### Table of maximum zone-centre phonon frequency without LO shift and mean nearest-neighbour distance: crystals of three elements

For this sheet I ran r2SCAN calculations in the unnamed plane-wave code on 16 crystals of three elements. The table gives the resulting maximum zone-centre phonon frequency without LO shift and mean nearest-neighbour distance.

| crystal | max. phonon at Γ, no LO shift (cm⁻¹) | mean nearest-neighbour distance (Å) |
|---|---|---|
| KCdSb (P4/nmm) | 144.69 | 3.18 |
| AlInAs2 (R3m) | 352.89 | 2.50 |
| LaPO4 (I4_1/amd) | 1024.99 | 1.70 |
| CuScO2 (P6_3/mmc) | 745.60 | 1.90 |
| BiPO4 (I4_1/amd) | 1018.58 | 1.69 |
| LaTaO4 (C2/c) | 803.02 | 1.98 |
| NiCuSn (P3m1) | 223.36 | 2.52 |
| HfSiO4 (F-43m) | 1084.53 | 1.67 |
| Al5CuSe8 (F-43m) | 391.17 | 2.44 |
| La2CuPd (P4/mmm) | 115.44 | 3.16 |
| GaAlN2 (R-3m) | 714.93 | 2.05 |
| Na3BiO4 (I-42m) | 631.67 | 2.12 |
| AlIn4Sb5 (R3m) | 311.13 | 2.78 |
| SrPtSb (P-6m2) | 185.81 | 2.90 |
| YAl4N5 (C2/m) | 812.00 | 2.01 |
| Ga6As5P (P3m1) | 366.13 | 2.43 |

The maximum zone-centre phonon frequency without LO shift is highest for HfSiO4, with 1084.53 cm⁻¹, and lowest for La2CuPd, with 115.44 cm⁻¹. Crystals with a higher maximum zone-centre phonon frequency without LO shift mostly have a smaller mean nearest-neighbour distance. Not every pair follows this. For YAl4N5 the maximum zone-centre phonon frequency without LO shift is 812.00 cm⁻¹ and for CuScO2 it is 745.60 cm⁻¹, so YAl4N5 has the higher maximum zone-centre phonon frequency without LO shift, yet the mean nearest-neighbour distance of YAl4N5, 2.01 Å, is larger than that of CuScO2, 1.90 Å.